**Point defects in crystals that contain tungsten: maximum shift of a host atom and outward shift of the neighbours**

All values in the table below are results of calculations with PET-OMAD-S in UPET. They give the maximum shift of a host atom and outward shift of the neighbours of 10 point defects in crystals that contain tungsten.

```
crystal     crystal structure                                                              defect  max. shift of a host atom (Å)  mean outward shift of neighbours (Å)
WMoO6                    P4mm                                  W-on-Mo antisite, cell of 32 atoms                          0.016                                   0.0
Nb2CrWN2                 P4mm                                  Nb-on-W antisite, cell of 24 atoms                          0.028                                   0.0
WTeSe                       –                          Te-on-Se antisite, sheet, cell of 36 atoms                          0.070                                   0.0
W2B                    I4/mcm  W vacancy, −2% biaxial strain in the (001) plane, cell of 23 atoms                          0.119                                   0.0
Ti9WGe6                  Amm2                          Ti vacancy (site 1 of 4), cell of 31 atoms                          0.130                                   0.0
W3Mo2N5                 P-6m2                           W vacancy (site 2 of 2), cell of 39 atoms                          0.166                                   0.0
WMoAs2P2                   Cm                                  As-on-W antisite, cell of 36 atoms                          0.185                                   0.1
W2MoSi3Ge3                 Cm     Ge vacancy (next to 2 Ge, 2 Mo, 3 Si and 3 W), cell of 26 atoms                          0.236                                   0.0
WO3                    P2_1/c                           O vacancy (site 6 of 6), cell of 31 atoms                          0.395                                   0.2
HfWO4                  P4/mmm                                         O vacancy, cell of 23 atoms                          0.472                                  -0.1
```

For the crystals in the table, the maximum shift of a host atom does not follow the outward shift of the neighbours in any evident way.